For 7 crystals that contain molybdenum, the table gives degree of spin polarisation near the Fermi level, density of states near the Fermi level and net spin moment per atom. The values come from PBE calculations run in FLEUR. The structures used here had earlier been relaxed with PBEsol. Mean atomic masses come straight from the formulas, not from the calculations.

```
crystal	structure	degree of spin polarisation (%)	mean atomic mass (u)	DOS within 0.2 eV of the Fermi level (states/eV per atom)	net moment per atom (μB)
MnMoP2	P-3m1	1.43	53.21	0.473	0.36
AlCu2Mo	F-43m	14.34	62.51	0.883	0.31
ScMnCoMo	P4mm	68.77	63.69	0.866	0.28
Ga6FeMo	C2/m	39.33	71.27	0.524	0.27
FeMo2	CdI2 type	18.82	82.58	0.717	0.82
TiPt4Mo	F-43m	18.74	154.02	0.923	0.27
CoW6Mo	P-6m2	16.83	157.24	1.240	0.09
```

At the top of the range in density of states near the Fermi level stands CoW6Mo with 1.240 states/eV per atom. At the bottom stands MnMoP2 with 0.473 states/eV per atom. On the whole, density of states near the Fermi level follows mean atomic mass: where the mean atomic mass is higher, the density of states near the Fermi level tends to be higher. The trend does not hold for Ga6FeMo and AlCu2Mo. Although the mean atomic mass of Ga6FeMo is higher (71.27 u versus 62.51 u), its density of states near the Fermi level is lower (0.524 states/eV per atom versus 0.883 states/eV per atom).